Calculated maximum zone-centre phonon frequency without LO shift, density, minimum optical phonon frequency and volume per atom across crystals of two elements

This table gathers 11 crystals of two elements and gives the maximum zone-centre phonon frequency without LO shift, density, minimum optical phonon frequency and volume per atom of each, as r2SCAN+rVV10 predicts them in VASP.

```
crystal,structure,"max. phonon at Γ, no LO shift (cm⁻¹)",density (g/cm³),min. optical phonon at Γ (cm⁻¹),volume per atom (Å³)
VS2,CdI2 type,449.0,3.727,230,17.087
B2S3,R-3c,874.7,2.196,47,17.818
MoS2,R3m,468.8,4.920,287,18.008
MoS2,P6_3/mmc,472.6,4.909,32,18.050
MoSe2,R3m,351.8,6.788,170,20.701
GeS,Pnma,339.9,4.104,53,21.182
PtSe2,CdI2 type,227.2,9.195,175,21.252
TaSe2,CdI2 type,266.6,8.427,149,22.260
HfSe2,CdI2 type,221.7,7.391,105,25.195
Bi2Se3,R-3m,183.0,7.484,40,29.060
MnI2,CdI2 type,173.8,5.064,65,33.750
```

Where the density is higher, the volume per atom tends to be larger too. The trend does not hold for PtSe2 and MnI2. The density of PtSe2 (9.195 g/cm³) exceeds that of MnI2 (5.064 g/cm³), while the volume per atom of PtSe2 (21.252 Å³) is smaller than the 33.750 Å³ of MnI2. To get the density, divide the mean atomic mass by the volume per atom. Mass in u over volume in Å³, times 1.6605, yields g/cm³. Split the table in two: 5 crystals contain selenium and average a density of 7.857 g/cm³, and the remaining ones average 4.153 g/cm³.